Computed phonon-limited resistivity at 300 K and electron–phonon coupling constant for a set of crystals that contain tantalum

For 12 crystals that contain tantalum, the phonon-limited resistivity at 300 K and electron–phonon coupling constant were calculated with PBEsol. The program used was the unnamed code. The table below shows the results. Unlike the other columns, the mean atomic mass is fixed by the formula and needs no calculation.

```
crystal     structure  mean atomic mass (u)  resistivity from phonons at 300 K (μΩ cm)  electron–phonon coupling λ
TiTaAlC        P6_3mc                    67                                       14.6                        0.19
TiTaNbAl5      P4/mmm                    57                                       18.1                        0.19
TaIr3      Cu3Au type                   189                                        8.0                        0.20
TaSiAs         P4/nmm                    95                                       37.5                        0.23
HfTaCN           P3m1                    96                                       23.0                        0.35
TiTaGe2          P4mm                    94                                       17.9                        0.44
TaNbCN           P3m1                    75                                       26.3                        0.54
Hf2TaNbC4      P4/mmm                    85                                       19.8                        0.55
TaWC2           P-6m2                    97                                       30.8                        0.55
TiTa3C4         Pm-3m                    80                                       15.0                        0.61
TaMoN             R3m                    97                                       32.8                        0.71
TaNb             Cmmm                   137                                       15.4                        1.10
```

Knowing the electron–phonon coupling constant of a crystal in this table does not tell us much about its phonon-limited resistivity at 300 K. The phonon-limited resistivity at 300 K is highest for TaSiAs, at 37.5 μΩ cm, and lowest for TaIr3, at 8.0 μΩ cm. For the 4 crystals that contain titanium, the mean phonon-limited resistivity at 300 K is 16.4 μΩ cm, compared with 24.2 μΩ cm for the others.